The following table summarises calculated mean nearest-neighbour distance, surface energy, work function and density of states near the Fermi level for 12 films that contain carbon, obtained with LDA in VASP.

```
crystal        crystal structure    film  mean nearest-neighbour distance (Å)  surface energy (J/m²)  work function (eV)  DOS within 0.2 eV of the Fermi level (states/eV per atom)
LuNi2B2C(100)             I4/mmm   6.8 Å                               1.7994                  2.738               4.583                                                       0.47
Sc3CoC4(100)                Immm   8.4 Å                               1.8167                  2.595               4.065                                                       0.60
Ta2VCN2(010)                Amm2  13.4 Å                               1.9567                  3.927               4.471                                                       0.57
TaVC2(10-10)                R-3m   4.4 Å                               2.0058                  4.124               4.361                                                       0.74
Ta2NbCN2(010)               Amm2   4.6 Å                               2.0063                  3.855               4.628                                                       1.07
TaMoC2(11-20)              P-6m2   5.9 Å                               2.0663                  3.503               4.423                                                       0.68
ZrMoCN(11-20)               P3m1   7.5 Å                               2.0880                  2.998               3.970                                                       0.56
NbC(001)               rock salt   4.4 Å                               2.1141                  1.961               3.726                                                       0.37
HfC(001)               rock salt   4.6 Å                               2.1745                  2.240               3.339                                                       0.13
Hf2CN(10-10)               P-3m1   8.2 Å                               2.1988                  2.975               3.635                                                       0.59
Zr6CN5(100)                 C2/m  14.5 Å                               2.2164                  2.934               2.973                                                       0.38
ScZr2C3(001)              I4/mmm  13.8 Å                               2.2759                  2.013               4.655                                                       0.44
```

The density of states near the Fermi level and the surface energy broadly rise together. Where the density of states near the Fermi level is higher, the surface energy is usually higher too. A counterexample is provided by Sc3CoC4(100), whose density of states near the Fermi level of 0.60 states/eV per atom is higher than the 0.56 states/eV per atom of ZrMoCN(11-20), while its surface energy of 2.595 J/m² is lower than that of ZrMoCN(11-20), which is 2.998 J/m². A further exception is found in TaMoC2(11-20) and Ta2VCN2(010). With 0.68 states/eV per atom, TaMoC2(11-20) has a higher density of states near the Fermi level than Ta2VCN2(010), which has 0.57 states/eV per atom, but the surface energy of TaMoC2(11-20), 3.503 J/m², is lower than the 3.927 J/m² of Ta2VCN2(010). Averaged over the 4 crystals that contain tantalum, the surface energy is 3.852 J/m², compared with 2.557 J/m² for the others.